# Computed maximum atomic spin moment and mean nearest-neighbour distance for a set of sheets that contain iodine

The table lists the maximum atomic spin moment and mean nearest-neighbour distance of 6 sheets that contain iodine, calculated with PBE in GPAW 26.7.0.

```
crystal     max. spin moment of an atom (μB)  mean nearest-neighbour distance (Å)
Fe2AsI                                  2.49                                2.513
Cr2I2Br3Cl                              2.79                                2.519
Co2ICl3                                 2.41                                2.499
CoI2                                    2.28                                2.791
Co2I3Cl                                 2.34                                2.633
NiI2                                    1.29                                2.747
```

The maximum atomic spin moment and the mean nearest-neighbour distance broadly move in opposite directions across the table. The trend does not hold for Cr2I2Br3Cl against Co2ICl3. Although Cr2I2Br3Cl has a larger maximum atomic spin moment, 2.79 μB compared with 2.41 μB, its mean nearest-neighbour distance of 2.519 Å is larger than the 2.499 Å of Co2ICl3. At the two ends of the range in maximum atomic spin moment stand Cr2I2Br3Cl, with 2.79 μB, and NiI2, with 1.29 μB. The 3 crystals that contain chlorine have a mean maximum atomic spin moment of 2.51 μB, against 2.02 μB for the others.